# A table of Young's modulus, elastic constant C44 and elastic constant C12 for crystals of space group P-6m2

Here we look at 14 crystals of space group P-6m2. Their Young's modulus, elastic constant C44 and elastic constant C12, as listed below, are results of calculations with SevenNet-0, performed in SevenNet.

| crystal | Young's modulus (GPa) | C44 (GPa) | C12 (GPa) |
|---|---|---|---|
| ZrTaSe2 | 76.3 | 14.4 | 51.03 |
| YTlAgAuO4 | 54.8 | 6.9 | 61.81 |
| Sc4AgPb | 24.5 | 10.1 | 79.09 |
| Zr3Hf4Al | 36.9 | 15.2 | 91.99 |
| Hf2V | 57.8 | 15.8 | 99.09 |
| Y2GaInO6 | 149.9 | 72.9 | 119.90 |
| GaInBi2O6 | 104.6 | 61.8 | 121.47 |
| MgZnNF | 106.8 | 47.5 | 122.44 |
| Sc2AgGeN4 | 101.4 | 51.9 | 162.44 |
| Fe2CoPd | 97.3 | 35.7 | 171.84 |
| Zr3MoN4 | 212.6 | 76.8 | 179.76 |
| Ta2SeC | 212.6 | 56.6 | 201.37 |
| NbRh6Mo | 156.8 | 49.9 | 204.50 |
| TiNbN2 | 370.3 | 112.0 | 258.59 |

Among these crystals, the Young's modulus is highest for TiNbN2 and lowest for Sc4AgPb, with values of 370.3 GPa and 24.5 GPa respectively. When we compare Young's modulus and elastic constant C44, we find that the two tend to rise together: a higher Young's modulus mostly goes with a higher elastic constant C44. The trend does not hold for NbRh6Mo and GaInBi2O6. Although the Young's modulus of NbRh6Mo is higher (156.8 GPa compared with 104.6 GPa), its elastic constant C44 of 49.9 GPa is lower than the 61.8 GPa of GaInBi2O6. If we separate the 4 crystals that contain nitrogen from the rest, we find an average Young's modulus of 197.8 GPa for this group and 97.2 GPa for the remaining crystals.